# Volume per atom, Poisson's ratio and minimum optical phonon frequency of crystals of space group P-3m1 that contain sulfur

I used MACE with MACE-MPA-0+D3(BJ) to calculate the volume per atom, Poisson's ratio and minimum optical phonon frequency of 9 crystals of space group P-3m1 that contain sulfur, and the table lists the results.

| crystal | volume per atom (Å³) | Poisson's ratio | min. optical phonon at Γ (cm⁻¹) |
|---|---|---|---|
| MoSeS | 19.02 | 0.2729 | 20 |
| ZrTi2S6 | 20.07 | 0.2553 | 22 |
| PtSnS4 | 20.69 | 0.2980 | 25 |
| TiSn4S10 | 21.47 | 0.2537 | 18 |
| Sn5Se2S8 | 23.04 | 0.2462 | 15 |
| Mg2Ga2Te2S3 | 23.75 | 0.3052 | 28 |
| Mg2Al2Te2S3 | 23.79 | 0.2942 | 32 |
| Mg2In2Te2S3 | 25.84 | 0.2937 | 23 |
| In2SeS | 28.80 | 0.2860 | 20 |

Among these crystals, the Poisson's ratio reaches its maximum of 0.3052 for Mg2Ga2Te2S3 and its minimum of 0.2462 for Sn5Se2S8. The table shows a general trend of higher minimum optical phonon frequencies in crystals with higher Poisson's ratios. The tendency does not hold for In2SeS and ZrTi2S6. The Poisson's ratio is 0.2860 for In2SeS and 0.2553 for ZrTi2S6, so it is higher for In2SeS, whereas the minimum optical phonon frequency of In2SeS (20 cm⁻¹) is lower than that of ZrTi2S6 (22 cm⁻¹). Taking the 3 crystals that contain tellurium as a group, I obtain a mean Poisson's ratio of 0.2977, against 0.2687 for all other entries.